Crystals of space group Amm2 that contain nitrogen compared by formation energy and minimum direct gap

Using the unnamed code and rVV10, the formation energy and minimum direct gap were calculated for 11 crystals of space group Amm2 that contain nitrogen, as listed in the table below.

| crystal | formation energy (eV/atom) | minimum direct gap (eV) |
|---|---|---|
| AlGaBN3 | -0.60 | 2.034 |
| GaInBN3 | 0.00 | 0.390 |
| AlB2N3 | -1.00 | 2.412 |
| B2AsN | 0.12 | 0.784 |
| GaB2PN2 | -0.25 | 1.126 |
| InB2PN2 | 0.01 | 0.538 |
| AlB2PN2 | -0.51 | 1.051 |
| ScGaBN3 | -0.58 | 1.328 |
| B2PN | -0.26 | 1.366 |
| AlBN2 | -0.88 | 2.577 |
| ScB2N3 | -0.88 | 0.745 |

In general, where the minimum direct gap is larger, the formation energy is lower, with some exceptions. B2PN does not fit this tendency. Its minimum direct gap is larger than that of ScB2N3 (1.366 eV against 0.745 eV), yet its formation energy is higher (-0.26 eV/atom against -0.88 eV/atom).

Calculations of this type leave open whether every one of these crystals can be made, and some have only ever existed on paper.